## Table of volume per atom, Fermi velocity and formation energy for crystals of space group P6/mmm

The table below lists the volume per atom, Fermi velocity and formation energy of 14 crystals of space group P6/mmm. All values were calculated with LDA in VASP.

```json
[
  {"crystal": "BaSb2", "volume per atom (Å³)": 33.97, "mean Fermi velocity (×10⁵ m/s)": 5.469, "formation energy (eV/atom)": -0.6756},
  {"crystal": "BaAs2", "volume per atom (Å³)": 27.03, "mean Fermi velocity (×10⁵ m/s)": 4.647, "formation energy (eV/atom)": -0.7880},
  {"crystal": "BaAu2", "volume per atom (Å³)": 26.39, "mean Fermi velocity (×10⁵ m/s)": 6.497, "formation energy (eV/atom)": -0.6580},
  {"crystal": "SrGe2", "volume per atom (Å³)": 24.00, "mean Fermi velocity (×10⁵ m/s)": 6.955, "formation energy (eV/atom)": -0.5058},
  {"crystal": "BaSi2", "volume per atom (Å³)": 23.88, "mean Fermi velocity (×10⁵ m/s)": 5.537, "formation energy (eV/atom)": -0.4144},
  {"crystal": "LaGe2", "volume per atom (Å³)": 22.68, "mean Fermi velocity (×10⁵ m/s)": 5.195, "formation energy (eV/atom)": -0.7009},
  {"crystal": "EuGe2", "volume per atom (Å³)": 21.29, "mean Fermi velocity (×10⁵ m/s)": 3.230, "formation energy (eV/atom)": -0.6197},
  {"crystal": "ThSi2", "volume per atom (Å³)": 19.71, "mean Fermi velocity (×10⁵ m/s)": 5.973, "formation energy (eV/atom)": -0.6665},
  {"crystal": "HfSi2", "volume per atom (Å³)": 15.69, "mean Fermi velocity (×10⁵ m/s)": 7.212, "formation energy (eV/atom)": -0.2313},
  {"crystal": "TaCu2", "volume per atom (Å³)": 13.00, "mean Fermi velocity (×10⁵ m/s)": 5.402, "formation energy (eV/atom)": 0.0175},
  {"crystal": "Cu2W", "volume per atom (Å³)": 12.39, "mean Fermi velocity (×10⁵ m/s)": 2.847, "formation energy (eV/atom)": 0.3464},
  {"crystal": "TiCu2", "volume per atom (Å³)": 12.36, "mean Fermi velocity (×10⁵ m/s)": 4.123, "formation energy (eV/atom)": -0.1357},
  {"crystal": "Cu2Mo", "volume per atom (Å³)": 12.30, "mean Fermi velocity (×10⁵ m/s)": 3.040, "formation energy (eV/atom)": 0.2326},
  {"crystal": "BaC2", "volume per atom (Å³)": 12.21, "mean Fermi velocity (×10⁵ m/s)": 9.071, "formation energy (eV/atom)": 1.2420}
]
```

At 9.071 ×10⁵ m/s, the Fermi velocity of BaC2 is the highest in this set, while Cu2W has the lowest Fermi velocity, 2.847 ×10⁵ m/s. There is no clear connection here between the Fermi velocity and the volume per atom. For BaSb2 the Fermi velocity is 5.469 ×10⁵ m/s, and for BaSi2 it is 5.537 ×10⁵ m/s, which is almost the same. The volume per atom, on the other hand, is 33.97 Å³ for BaSb2 and 23.88 Å³ for BaSi2. If only the 4 crystals that contain copper are considered, the mean Fermi velocity is 3.853 ×10⁵ m/s. The remaining crystals give a mean of 5.979 ×10⁵ m/s.